# Computed substitution energy and change in volume per atom, tellurium-doped crystals

Calculations with r2SCAN in VASP 6.6.1 gave the substitution energy and change in volume per atom of the 11 tellurium-doped crystals in this table.

```
crystal      crystal structure                      defect  substitution energy (eV)  change in volume (%)
K4Na4AsPCl2                 Pm  Te-doped, cell of 24 atoms                     0.878                   2.5
Nb2CS                 P6_3/mmc  Te-doped, cell of 32 atoms                     2.697                   2.4
In4SbAsP2                P-42m  Te-doped, cell of 32 atoms                     0.155                   0.9
CuI                zinc blende  Te-doped, cell of 32 atoms                     0.607                  -0.1
Ir2P              antifluorite  Te-doped, cell of 24 atoms                     3.086                   3.4
MgHgSe2                    R3m  Te-doped, cell of 28 atoms                     0.648                   1.7
In8As5N3                 I-4m2  Te-doped, cell of 32 atoms                    -0.060                   1.9
AlN                zinc blende  Te-doped, cell of 54 atoms                     9.905                   2.6
YAlAsP                    Pmm2  Te-doped, cell of 32 atoms                     0.352                   1.7
MgCd5S6                   P3m1  Te-doped, cell of 36 atoms                     0.764                   1.9
VTl3Se4                  I-43m  Te-doped, cell of 32 atoms                     0.583                   1.2
```

- Of these, Te-doped Ir2P has the largest change in volume per atom (3.4 %) and Te-doped CuI the smallest change in volume per atom (-0.1 %).
- Crystals with a larger change in volume per atom mostly have a higher substitution energy.
- Te-doped In8As5N3 and Te-doped CuI go against it. Although the change in volume per atom of Te-doped In8As5N3 (1.9 %) is larger than that of Te-doped CuI (-0.1 %), its substitution energy (-0.060 eV) is lower than the 0.607 eV of Te-doped CuI.

The defects are neutral, and their energies are for atoms exchanged with the pure elements.